Table of ionisation energy and minimum direct gap for films that contain nitrogen

This data set lists the ionisation energy and minimum direct gap of 12 films that contain nitrogen. All values were calculated with vdW-DF-C09 in SIESTA. The crystal structures had been relaxed beforehand with PBEsol, not with the method used for these calculations.

| crystal | crystal structure | film | ionisation energy (eV) | minimum direct gap (eV) |
|---|---|---|---|---|
| GaInSbN(11-20) | P3m1 | 7.8 Å | 4.491 | 0.367 |
| Si3N4(0001) | P6_3/m | 5.8 Å | 6.188 | 2.261 |
| AlB3PN3(010) | Cm | 5.6 Å | 5.383 | 1.677 |
| NaSnN(11-20) | P6_3mc | 5.0 Å | 2.706 | 0.991 |
| Sc3In2N5(110) | I4/mmm | 6.8 Å | 4.045 | 0.848 |
| ScAlN2(11-20) | P3m1 | 5.0 Å | 4.238 | 1.837 |
| Sc4AlN5(100) | I4/m | 13.9 Å | 3.497 | 0.717 |
| Ba3GaN3(0001) | P6_3/m | 14.2 Å | 2.312 | 0.658 |
| MgGeN2(11-20) | P3m1 | 12.8 Å | 4.515 | 0.630 |
| Ga2PN(11-20) | P3m1 | 5.3 Å | 5.345 | 1.300 |
| AlGa5N6(10-10) | P31m | 9.5 Å | 5.981 | 2.112 |
| KCSN(010) | Pbcm | 9.9 Å | 5.783 | 4.245 |

Sorting the table by ionisation energy shows that the minimum direct gap is mostly larger where the ionisation energy is higher, though not in every case. The trend does not hold for GaInSbN(11-20) and NaSnN(11-20). Although GaInSbN(11-20) has the higher ionisation energy of the two (4.491 eV versus 2.706 eV), its minimum direct gap of 0.367 eV is smaller than that of NaSnN(11-20) (0.991 eV).

MgGeN2(11-20) and Sc3In2N5(110) also run against the trend. At 4.515 eV, the ionisation energy of MgGeN2(11-20) is higher than that of Sc3In2N5(110), which is 4.045 eV. Even so, MgGeN2(11-20) has the smaller minimum direct gap: 0.630 eV, compared with 0.848 eV for Sc3In2N5(110). The highest ionisation energy in the table belongs to Si3N4(0001) (6.188 eV), and the lowest to Ba3GaN3(0001) (2.312 eV).